Density, formation energy and mean nearest-neighbour distance computed for a set of crystals that contain selenium

The table lists the density, formation energy and mean nearest-neighbour distance of 14 crystals that contain selenium, calculated with PET-OMat-S in UPET.

```
crystal        structure  density (g/cm³)  formation energy (eV/atom)  mean nearest-neighbour distance (Å)
SnPb3TeSe2S         Pmmm            7.312                       -0.48                                3.054
SrCd3Se4           Pm-3m            5.943                       -0.81                                2.958
MgPbSe2             R-3m            6.376                       -0.87                                2.874
ZrHfSe4           P4/mmm            6.816                       -0.98                                2.846
Zn2In2Se3S        P4/mmm            5.958                       -0.41                                2.794
Ba4Y2ScGaSe10         Cm            4.926                       -1.78                                2.783
Cd2TeSe            P-4m2            5.419                       -0.53                                2.749
Cd3TeSeS            P3m1            5.199                       -0.55                                2.659
TlFe3Se3          P6_3/m            6.617                       -0.30                                2.603
Mg4Te2SeS             Pm            3.277                       -1.09                                2.594
ZrSnSe2S2           Cmm2            4.650                       -0.75                                2.574
GaSe              I4/mmm            5.845                       -0.36                                2.527
Cu2GePbSe4           I-4            5.760                       -0.22                                2.517
Be3CdSe2S2           R3m            4.070                       -0.75                                2.204
```

Crystals with a larger mean nearest-neighbour distance mostly had a higher density as well. One exception was Ba4Y2ScGaSe10: its mean nearest-neighbour distance was larger than that of GaSe (2.783 Å against 2.527 Å), yet its density was lower (4.926 g/cm³ against 5.845 g/cm³). TlFe3Se3 and ZrSnSe2S2 had nearly the same mean nearest-neighbour distance (2.603 Å and 2.574 Å), but their density differed clearly (6.617 g/cm³ against 4.650 g/cm³). Of all entries, the mean nearest-neighbour distance of SnPb3TeSe2S was largest (3.054 Å), and that of Be3CdSe2S2 was smallest (2.204 Å).